Defect formation energy, outward shift of the neighbours and maximum shift of a host atom of point defects in crystals that contain germanium

We calculated the defect formation energy, outward shift of the neighbours and maximum shift of a host atom of 9 point defects in crystals that contain germanium with PBE in VASP 6.6.1. The results are collected in the table below.

| crystal | crystal structure | defect | defect formation energy (eV) | mean outward shift of neighbours (Å) | max. shift of a host atom (Å) |
|---|---|---|---|---|---|
| Ti2VGeO8 | Cmm2 | Ge-on-Ti antisite (site 2 of 2), cell of 24 atoms | 4.029 | -0.038 | 0.05 |
| MgGeN2 | R-3m | Mg vacancy, cell of 27 atoms | 4.947 | 0.074 | 0.07 |
| Si3GeSn2C4 | Cm | Ge-on-Si antisite (next to 2 C), cell of 30 atoms | 0.802 | 0.076 | 0.08 |
| CoGe | P2_13 | Co vacancy, cell of 31 atoms | 0.568 | -0.038 | 0.10 |
| GeSb2Te2Se2 | – | Sb-on-Ge antisite, sheet, cell of 28 atoms | 0.303 | 0.111 | 0.12 |
| Rh6GePb | P-6m2 | Rh vacancy (site 2 of 2), cell of 23 atoms | 0.633 | -0.020 | 0.21 |
| Ge3Sn3N8 | R3 | N vacancy (next to 2 Ge and 1 Sn), cell of 27 atoms | 1.067 | -0.064 | 0.35 |
| Ge5SnN8 | F-43m | Ge-on-N antisite (next to 3 Ge and 1 Sn), cell of 28 atoms | 6.372 | 0.250 | 0.59 |
| TiGeO4 | Cmmm | O vacancy (next to 1 Ge and 2 Ti), cell of 23 atoms | 4.083 | -0.145 | 0.70 |

The largest outward shift of the neighbours in the table belongs to the Ge-on-N antisite in Ge5SnN8 (0.250 Å), and the smallest to the O vacancy in TiGeO4 (-0.145 Å). Knowing the maximum shift of a host atom of a crystal in this table does not tell us much about its outward shift of the neighbours.